For 9 point defects in crystals that contain gold, the table gives the distance to the site's neighbours, substitution energy and change in volume per atom as calculated in the unnamed code at the PBEsol level.

\begin{tabular}{lrrrrr}
\hline
crystal & crystal structure & defect & mean distance to neighbours (Å) & substitution energy (eV) & change in volume (\%) \\
\hline
Au5Sn & R32 & Zr-doped, cell of 24 atoms & 2.90 & -1.550 & -0.386 \\
Au & fcc & Na-doped, cell of 27 atoms & 2.88 & -0.621 & 0.120 \\
Ta3Au & Pm-3n & Zr-doped, cell of 32 atoms & 3.04 & -0.360 & 0.606 \\
In3Ag4Au & P-6m2 & Cd-doped, cell of 32 atoms & 3.23 & -0.013 & -0.349 \\
CuAu & P4/mmm & Cd-doped, cell of 32 atoms & 2.75 & 0.107 & 0.397 \\
CuAuSn2 & P-6m2 & Pb-doped, cell of 32 atoms & 2.92 & 0.368 & 0.629 \\
LaAuPb & P6\_3mc & Sr-doped, cell of 24 atoms & 3.50 & 0.432 & 0.223 \\
In2AuSn2 & C222 & Ag-doped, cell of 30 atoms & 2.87 & 0.564 & 0.142 \\
In3Ni5AgAu7 & Amm2 & As-doped, cell of 32 atoms & 2.84 & 1.080 & -0.327 \\
\hline
\end{tabular}

Of all entries, As-doped In3Ni5AgAu7 has the highest substitution energy (1.080 eV) and Zr-doped Au5Sn the lowest substitution energy (-1.550 eV). No clear trend links the substitution energy to the change in volume per atom across these crystals. For the 3 entries that contain indium, the mean substitution energy comes to 0.544 eV. The other entries average -0.271 eV.

Each defect is neutral, and its energy is taken relative to the pure elements, with which atoms are exchanged.